## Density and volume per atom in crystals of three elements, calculated values

For 16 crystals of three elements, the table gives the density and volume per atom as calculated with r2SCAN using the unnamed code. The mean atomic mass is derived from the formula alone.

| crystal | structure | density (g/cm³) | mean atomic mass (u) | volume per atom (Å³) |
|---|---|---|---|---|
| In3AgAu | C2 | 9.4 | 129.86 | 22.89 |
| GaIn3Te4 | Cmmm | 6.6 | 115.57 | 29.15 |
| LaPd2As2 | P4/mmm | 8.4 | 100.32 | 19.91 |
| Al4CoPt3 | R3 | 11.2 | 94.01 | 13.92 |
| CdHgO2 | P4/mmm | 10.4 | 86.25 | 13.71 |
| Lu3ZrN4 | Pm-3m | 10.9 | 84.02 | 12.84 |
| Ru3MoSi2 | P4/mmm | 9.7 | 75.89 | 13.05 |
| TaCd2N3 | C2/m | 9.9 | 74.63 | 12.58 |
| NbMoSi4 | Cmmm | 6.0 | 50.20 | 13.98 |
| Nb3VN4 | P-6m2 | 7.8 | 48.21 | 10.32 |
| CaCu2Si2 | I4/mmm | 4.6 | 44.67 | 16.04 |
| TiSn3O8 | P3m1 | 2.7 | 44.33 | 27.54 |
| Al5InP6 | Cm | 2.8 | 36.30 | 21.34 |
| ScGa3O6 | Cm | 5.5 | 35.01 | 10.59 |
| ScGaO3 | P6_3cm | 5.0 | 32.54 | 10.87 |
| NaMgP | P6_3mc | 1.7 | 26.09 | 24.83 |

As a rule, the mean atomic mass is higher where the density is higher, with some exceptions. One exception is TaCd2N3. It has a higher density than GaIn3Te4, 9.9 g/cm³ against 6.6 g/cm³, but a lower mean atomic mass, 74.63 u against 115.57 u. GaIn3Te4 has heavier atoms than TaCd2N3 and is still less dense. This follows from its larger volume per atom, 29.15 Å³ against 12.58 Å³, with density being mean atomic mass over volume per atom. Likewise, Lu3ZrN4 does not follow the tendency relative to In3AgAu. Its density is higher (10.9 g/cm³ against 9.4 g/cm³), and its mean atomic mass is nevertheless lower (84.02 u against 129.86 u). Despite heavier atoms, In3AgAu has the lower density of the two. Its atoms take up more room, 22.89 Å³ per atom compared with 12.84 Å³ for Lu3ZrN4, and density is mean atomic mass over volume per atom. The highest density is found for Al4CoPt3 and the lowest for NaMgP, with 11.2 g/cm³ and 1.7 g/cm³.